## Crystals that contain lanthanum: minimum optical phonon frequency, mean nearest-neighbour distance, formation energy and band gap

Below are the minimum optical phonon frequency, mean nearest-neighbour distance, formation energy and band gap of 9 crystals that contain lanthanum. Each value comes from a PBEsol calculation carried out in VASP 6.6.1.

| crystal | structure | min. optical phonon at Γ (cm⁻¹) | mean nearest-neighbour distance (Å) | formation energy (eV/atom) | band gap (eV) |
|---|---|---|---|---|---|
| LaNbO4 | C2/c | 112 | 1.97 | -3.2644 | 3.6 |
| LaAlO3 | Imma | 46 | 2.01 | -3.4545 | 3.7 |
| La2MgGeO6 | R-3 | 26 | 2.01 | -2.9841 | 4.4 |
| LiLaTi2O6 | I-42m | -166 | 2.04 | -3.1381 | 2.1 |
| LiLaHfTiO6 | F-43m | -227 | 2.11 | -3.1595 | 2.4 |
| Ba2LaAsO6 | Fm-3m | 57 | 2.14 | -2.6435 | 3.7 |
| LaScInN3 | Imm2 | 99 | 2.23 | -1.0226 | 0.2 |
| KLaHf2Se6 | P4/mmm | -83 | 2.76 | -1.3420 | 0.0 |
| La3YC | Pm-3m | 61 | 2.84 | 0.0929 | 0.0 |

Among these crystals, LiLaHfTiO6 has the lowest minimum optical phonon frequency, -227 cm⁻¹, and LaNbO4 the highest, 112 cm⁻¹. The minimum optical phonon frequency does not follow the formation energy in any clear way here. Looking at the phonon table, we read any negative frequency as an imaginary one, since that is how imaginary frequencies are recorded here, and conclude that the structure is not stable in this form.